For 11 crystals of three elements, the maximum zone-centre phonon frequency without LO shift, volume per atom and minimum optical phonon frequency were calculated with PBE using CP2K 2026.2, and the results are collected below.

<table>
<tr><th>crystal</th><th>structure</th><th>max. phonon at Γ, no LO shift (cm⁻¹)</th><th>volume per atom (Å³)</th><th>min. optical phonon at Γ (cm⁻¹)</th></tr>
<tr><td>Ba2SbI</td><td>P4/mmm</td><td>108.37</td><td>46.0</td><td>36.3</td></tr>
<tr><td>HgZnTe2</td><td>R3m</td><td>164.78</td><td>33.4</td><td>28.9</td></tr>
<tr><td>SnPbSe2</td><td>Pmm2</td><td>89.02</td><td>29.3</td><td>-38.1</td></tr>
<tr><td>RbAu3O2</td><td>P-3m1</td><td>520.33</td><td>27.1</td><td>22.0</td></tr>
<tr><td>WPbO4</td><td>I4_1/amd</td><td>920.07</td><td>17.9</td><td>49.4</td></tr>
<tr><td>VFeSb</td><td>half-Heusler</td><td>270.28</td><td>16.4</td><td>209.6</td></tr>
<tr><td>TiCoAs</td><td>half-Heusler</td><td>278.70</td><td>14.8</td><td>245.7</td></tr>
<tr><td>Ta2CS</td><td>R-3m</td><td>687.95</td><td>13.8</td><td>150.1</td></tr>
<tr><td>WSiC2</td><td>P3m1</td><td>766.54</td><td>11.7</td><td>153.9</td></tr>
<tr><td>MgTiO3</td><td>R-3</td><td>687.53</td><td>10.6</td><td>223.0</td></tr>
<tr><td>AlInO3</td><td>R-3c</td><td>679.57</td><td>10.3</td><td>-135.7</td></tr>
</table>

The maximum zone-centre phonon frequency without LO shift is usually lower where the volume per atom is larger. Compared with AlInO3, WPbO4 has a larger volume per atom (17.9 Å³ versus 10.3 Å³) and yet a higher maximum zone-centre phonon frequency without LO shift (920.07 cm⁻¹ versus 679.57 cm⁻¹). The same kind of exception is seen for RbAu3O2 relative to VFeSb. The volume per atom of RbAu3O2 is larger at 27.1 Å³ versus 16.4 Å³, yet its maximum zone-centre phonon frequency without LO shift of 520.33 cm⁻¹ is higher than the 270.28 cm⁻¹ found for VFeSb. Negative entries in the phonon table denote imaginary frequencies. Such modes indicate that the structure is not stable in this form.